Calculated volume per atom and lattice parameter c for crystals of space group Pnma that contain phosphorus

Values of volume per atom and lattice parameter c were calculated for 18 crystals of space group Pnma that contain phosphorus using PBEsol in GPAW and are tabulated here.

```
crystal,volume per atom (Å³),c (Å)
Ba5P4,31.65,8.3746
ZrNbP,16.60,8.2413
ZrP2,16.22,8.7234
NbP,15.85,6.4515
ZrRuP,14.95,7.2834
ZrVP,14.93,7.8268
MgCuP,14.54,7.0558
WP,14.31,6.2246
MoP,14.18,6.2592
Rh2P,13.14,7.0498
NbMnP,12.78,7.0406
TaFeP,12.43,6.8866
FeMoP,11.86,6.6715
CrP,11.79,5.8983
MnP,11.57,5.8091
CoP,11.15,5.4839
FeP,11.09,5.7330
Co2P,10.31,6.5518
```

Crystals with a larger lattice parameter c tend to have a larger volume per atom as well, though not without exception. One exception is Rh2P compared with NbP. Its lattice parameter c of 7.0498 Å exceeds the 6.4515 Å of NbP, while its volume per atom of 13.14 Å³ is smaller than the 15.85 Å³ of NbP. A further case concerns TaFeP and WP. Here TaFeP has the larger lattice parameter c, 6.8866 Å against 6.2246 Å for WP, and its volume per atom (12.43 Å³) is still smaller than that of WP (14.31 Å³).